The table below lists the lattice parameter a and transverse speed of sound of 7 crystals with the bcc structure, as calculated with r2SCAN in the unnamed code.

```
crystal,a (Å),transverse speed of sound (km/s)
Fe,2.86,2.941
Ta,3.30,2.041
Mo,3.15,3.515
Cr,2.83,4.297
V,2.98,2.162
W,3.17,2.871
Sb,3.78,1.778
```

Crystals with a higher transverse speed of sound mostly have a smaller lattice parameter a. Compare Mo with Fe. The transverse speed of sound of Mo is 3.515 km/s, that of Fe 2.941 km/s, and yet the lattice parameter a of Mo (3.15 Å) is larger than that of Fe (2.86 Å). The highest transverse speed of sound in the table belongs to Cr, at 4.297 km/s, and the lowest to Sb, at 1.778 km/s.